Table of density, effective hole mass, formation energy and volume per atom for crystals of space group Cm

In this exercise we look at 6 crystals of space group Cm. Their density, effective hole mass, formation energy and volume per atom were calculated with rVV10, using VASP, and are listed in the table.

```
crystal    density (g/cm³)  hole mass (mₑ)  formation energy (eV/atom)  volume per atom (Å³)
W2Te3S               8.685           1.400                      -0.164                24.936
W4Te5Se3             8.943           1.275                      -0.130                24.917
W4Te5S3              8.536           1.512                      -0.281                23.823
Hf2SeS3              6.258           0.418                      -1.597                23.532
W4TeSe7              8.823           0.961                      -0.380                22.204
Pd2SiGeS6            3.891           0.992                      -0.527                21.590
```

The formation energy ranges from -1.597 eV/atom for Hf2SeS3 to -0.130 eV/atom for W4Te5Se3. On the whole, the density is higher where the formation energy is higher. The tendency does not hold for W2Te3S and W4TeSe7: W2Te3S has the higher formation energy, -0.164 eV/atom against -0.380 eV/atom, but a lower density, 8.685 g/cm³ against 8.823 g/cm³.